### Band gap on the k-point mesh, maximum atomic spin moment and volume per atom of crystals of three elements

Calculations with PBE+U, run in VASP 6.6.1, supplied the band gap on the k-point mesh, maximum atomic spin moment and volume per atom of the 6 crystals of three elements collected in the table below. Gaps under 0.1 eV are given as zero. Unlike the other columns, the mean atomic mass needs no calculation of this kind, since it comes straight from the formula.

| crystal | gap on the k-point mesh (eV) | mean atomic mass (u) | max. spin moment of an atom (μB) | volume per atom (Å³) |
|---|---|---|---|---|
| Ni7SnO12 (R-3) | 0.3 | 36.08 | 1.76 | 9.6 |
| Cs6NiO4 (P6_3mc) | 0.8 | 83.65 | 1.78 | 29.8 |
| BaCo2F8 (I4/mmm) | 1.7 | 37.02 | 3.19 | 25.3 |
| Fe2TeO6 (P4_2/mnm) | 1.8 | 37.25 | 4.30 | 11.2 |
| Li3VF7 (R3m) | 2.0 | 18.61 | 0.99 | 13.4 |
| K5VO5 (C2/c) | 2.6 | 29.68 | 0.00 | 18.4 |

The largest maximum atomic spin moment in the table belongs to Fe2TeO6, at 4.30 μB, while K5VO5 sits at the other end with 0.00 μB. Broadly speaking, a larger maximum atomic spin moment goes hand in hand with a higher mean atomic mass in this table. The trend does not always hold. BaCo2F8 has a larger maximum atomic spin moment than Cs6NiO4 (3.19 μB against 1.78 μB), yet its mean atomic mass is lower: 37.02 u compared with 83.65 u.